Below are 7 crystals of space group I-4m2 with their maximum zone-centre phonon frequency without LO shift, mean nearest-neighbour distance, minimum optical phonon frequency and isotopically pure lattice thermal conductivity at 300 K. All values were calculated in the unnamed plane-wave code at the PBEsol level.

```
crystal      max. phonon at Γ, no LO shift (cm⁻¹)  mean nearest-neighbour distance (Å)  min. optical phonon at Γ (cm⁻¹)  lattice thermal conductivity at 300 K, single isotopes (W/(m K))
AlGa4N5                                    759.86                                1.932                            128.2                                                             121.7
Al3Ga2P5                                   471.90                                2.363                             77.8                                                              36.5
Ga3SbAs2                                   248.56                                2.498                             55.9                                                              19.6
Ga3In2As5                                  260.04                                2.499                             45.2                                                              15.2
Mg2Zn2CdSe5                                329.69                                2.506                             40.4                                                               6.8
Mg2Zn2CdTe5                                292.79                                2.702                             32.8                                                               5.5
GaIn2Bi3                                   173.11                                2.835                             22.9                                                               3.0
```

Range of mean nearest-neighbour distance: from 1.932 Å for AlGa4N5 up to 2.835 Å for GaIn2Bi3. Listing by minimum optical phonon frequency and listing by mean nearest-neighbour distance give the same sequence read in opposite directions.